Density and mean nearest-neighbour distance of crystals that contain tungsten

Ran 8 crystals that contain tungsten in Quantum ESPRESSO with PBEsol. The table lists the resulting density and mean nearest-neighbour distance. Mean atomic mass here is a formula value, not an output of the runs.

```
crystal,structure,density (g/cm³),mean nearest-neighbour distance (Å),mean atomic mass (u)
RhIrW2,Pmma,18.868,2.702,165.7
W5Mo2,C2/m,16.927,2.722,158.7
NbW3C2N2,Pmm2,14.026,2.179,87.1
WMo3N2,Cm,11.710,2.085,83.3
AlW,Cmmm,11.609,2.685,105.4
VWGe4,Pmc2_1,9.559,2.558,87.6
Zr3Nb2WN6,Cmmm,9.147,2.213,60.6
CrWO4,P-42_1m,8.184,1.916,50.0
```

RhIrW2 has the highest density in the table, 18.868 g/cm³. CrWO4 has the lowest, 8.184 g/cm³. Most crystals here follow one pattern. The higher the density, the higher the mean atomic mass. A few break it. NbW3C2N2 is an exception with respect to AlW. Its density is higher (14.026 g/cm³ against 11.609 g/cm³), but its mean atomic mass is lower (87.1 u against 105.4 u). Volume per atom: 15.077 Å³ for AlW, 10.307 Å³ for NbW3C2N2. Density is mean atomic mass over volume per atom. So AlW is less dense than NbW3C2N2, although its atoms are heavier.